## Crystals of space group P3m1, calculated minimum optical phonon frequency, mean nearest-neighbour distance, elastic constant C33 and maximum zone-centre phonon frequency without LO shift

This table gives 10 crystals of space group P3m1 with their minimum optical phonon frequency, mean nearest-neighbour distance, elastic constant C33 and maximum zone-centre phonon frequency without LO shift, calculated in SevenNet 0.13.0 with SevenNet-0.

| crystal | min. optical phonon at Γ (cm⁻¹) | mean nearest-neighbour distance (Å) | C33 (GPa) | max. phonon at Γ, no LO shift (cm⁻¹) |
|---|---|---|---|---|
| AlB3P2N2 | 116 | 1.780 | 370.6 | 871.5 |
| ScAl4GaN6 | 79 | 1.927 | 319.5 | 795.1 |
| ScGa2InO6 | 71 | 2.037 | 258.6 | 659.2 |
| Be7HgTe2S6 | 25 | 2.154 | 138.6 | 643.0 |
| MgCd2CoO4 | 39 | 2.061 | 145.7 | 528.0 |
| GdLuO3 | 94 | 2.261 | 172.8 | 506.8 |
| AlGa2AsP2 | 67 | 2.388 | 133.4 | 392.5 |
| AlCoNi | 136 | 2.450 | 262.1 | 390.0 |
| AlCuTe2 | 48 | 2.579 | 79.3 | 345.5 |
| CoPtAsI | 43 | 2.530 | 194.1 | 263.9 |

Minimum optical phonon frequency tends to be higher where elastic constant C33 is higher. One exception: the elastic constant C33 of ScGa2InO6 is higher than that of GdLuO3, 258.6 GPa against 172.8 GPa, yet its minimum optical phonon frequency, 71 cm⁻¹, is lower than 94 cm⁻¹. A further exception is Be7HgTe2S6 versus AlCuTe2. Despite the higher elastic constant C33 of Be7HgTe2S6, 138.6 GPa against 79.3 GPa, its minimum optical phonon frequency is lower, 25 cm⁻¹ against 48 cm⁻¹.